# Calculated elastic constant C33 and formation energy of crystals that contain carbon

This table holds elastic constant C33 and formation energy for 9 crystals that contain carbon. The calculations used PET-OMat-S as implemented in UPET. Mean atomic masses come from the formulas, not from the calculations.

```
crystal            C33 (GPa)  mean atomic mass (u)  formation energy (eV/atom)
Ti4TaC5 (R-3m)        465.44                    43                     -0.8542
Ti2VCN2 (I4/mmm)      455.25                    31                     -1.3189
Zr2BC (P-3m1)         303.27                    51                     -0.5914
VMoC (I-4m2)          252.23                    53                     -0.2447
CrFeCN (P3m1)         240.12                    33                      0.0289
ZrTiCrC (P-6m2)       204.44                    51                     -0.1692
Hf2Si4Ge5C (P3m1)     166.54                    70                      0.3059
Hf4Sb4C (I4/mmm)      114.83                   135                      0.0987
SiGe2Sn3C2 (P3m1)      48.33                    69                      0.5018
```

In elastic constant C33, SiGe2Sn3C2 sits at the bottom with 48.33 GPa. Ti4TaC5 sits at the top with 465.44 GPa. Where the elastic constant C33 is higher, the formation energy is usually lower. Ti4TaC5 and Ti2VCN2 break the trend. With 465.44 GPa, the elastic constant C33 of Ti4TaC5 is higher than the 455.25 GPa of Ti2VCN2. The formation energy of Ti4TaC5 is higher, though: -0.8542 eV/atom against -1.3189 eV/atom. For the 3 crystals that contain titanium, the elastic constant C33 averages 375.04 GPa. The remaining crystals average 187.55 GPa.